## Computed density of states near the Fermi level, mean nearest-neighbour distance and maximum atomic spin moment of selected crystals of space group Pm-3m

The following table summarises density of states near the Fermi level, mean nearest-neighbour distance and maximum atomic spin moment for 12 crystals of space group Pm-3m. The values were computed in GPAW 26.7.0 at the PBEsol level.

\begin{tabular}{lrrr}
\hline
crystal & DOS within 0.2 eV of the Fermi level (states/eV per atom) & mean nearest-neighbour distance (Å) & max. spin moment of an atom (μB) \\
\hline
Ni4N & 1.535 & 1.99 & 0.66 \\
Fe3ReN & 1.430 & 2.03 & 1.36 \\
TiCo3C & 1.034 & 2.01 & 0.22 \\
GaFe3C & 0.876 & 2.02 & 1.10 \\
Co3PbC & 0.836 & 2.08 & 0.57 \\
Co3SnC & 0.815 & 2.06 & 0.49 \\
MgCo3C & 0.700 & 2.02 & 0.38 \\
Mn4Te3Se & 0.688 & 2.77 & 3.94 \\
Ti3VN4 & 0.551 & 2.09 & 0.54 \\
HfCr3N4 & 0.482 & 2.13 & 2.46 \\
Ti3CrN4 & 0.386 & 2.09 & 2.11 \\
Hf3CrN4 & 0.328 & 2.22 & 2.73 \\
\hline
\end{tabular}

Values of the density of states near the Fermi level range from 0.328 states/eV per atom for Hf3CrN4 to 1.535 states/eV per atom for Ni4N. On the whole, the density of states near the Fermi level is lower where the mean nearest-neighbour distance is larger, although the tendency is not strict. One departure from this is found for Mn4Te3Se compared with Ti3CrN4. The mean nearest-neighbour distance is larger for Mn4Te3Se (2.77 Å against 2.09 Å), but the density of states near the Fermi level is higher (0.688 states/eV per atom against 0.386 states/eV per atom). Averaged over the 3 crystals that contain chromium, the density of states near the Fermi level is 0.399 states/eV per atom. For the remaining crystals the average is 0.941 states/eV per atom. A similar mean nearest-neighbour distance does not imply a similar density of states near the Fermi level: Fe3ReN and GaFe3C, with 2.03 Å and 2.02 Å, have a density of states near the Fermi level of 1.430 states/eV per atom and 0.876 states/eV per atom, respectively.